### Calculation results for crystals of four elements, net spin moments per atom

Calculations with HSE06 in the unnamed code gave the net spin moments per atom of 11 crystals of four elements. These values are collected in the table. The crystal structures were relaxed beforehand with PBEsol. The column of mean atomic mass is not output of the calculations. It is taken from the formula.

```
crystal     structure  mean atomic mass (u)  net moment per atom (μB)
Mn4Co4CO       P4/mmm                 48.35                      2.07
Li2FeCoO4       I-4m2                 24.08                      0.62
Ca2TiMn2O8       C2/m                 28.15                      0.46
VCoAsO6            Cc                 31.20                      0.33
La2ScFeO6      P4/mmm                 47.46                      0.30
Li2VAlO4         Pmmn                 19.48                      0.25
TiNb2VO8         Immm                 34.38                      0.24
ZrTi3CrN5        I4mm                 35.69                      0.22
Sr2RuSnO6        I4/m                 49.10                      0.20
Sr2ZrRuO6        I4/m                 46.35                      0.20
TiVFeO5          Amm2                 29.33                      0.00
```

The net spin moment per atom is largest for Mn4Co4CO and smallest for TiVFeO5. The values are 2.07 μB and 0.00 μB. Here the mean atomic mass does not follow the net spin moment per atom in any clear pattern. The crystals that contain cobalt number 3. They have a mean net spin moment per atom of 1.01 μB. For the rest it is 0.23 μB.